Calculated values of mean nearest-neighbour distance, formation energy and density for 9 crystals that contain titanium are given below. All runs used PBEsol in VASP.

\begin{tabular}{lrrr}
\hline
crystal & mean nearest-neighbour distance (Å) & formation energy (eV/atom) & density (g/cm³) \\
\hline
K4TiO4 (P-1) & 2.187 & -2.1453 & 2.647 \\
Ti2VMo2N5 (I4mm) & 2.077 & -1.1471 & 7.213 \\
TiSi2C3 (I-4m2) & 1.915 & -0.1050 & 3.462 \\
HfTiZnPd (P4/mmm) & 2.745 & -0.3848 & 10.161 \\
Ti3NbC4 (Pm-3m) & 2.169 & -0.8792 & 5.785 \\
Ba2CaTi4PbO12 (I4mm) & 2.063 & -3.0115 & 6.111 \\
Ti3V3Al2C4 (P3m1) & 2.156 & -0.7225 & 4.784 \\
Ti3Nb3Al2C4 (P-3m1) & 2.248 & -0.7667 & 5.670 \\
Hf3TiO8 (Immm) & 2.008 & -3.4926 & 8.314 \\
\hline
\end{tabular}

Across these crystals, the formation energy showed no clear dependence on the density. The 3 crystals that contain oxygen had a mean formation energy of -2.8831 eV/atom. The others had a mean of -0.6675 eV/atom.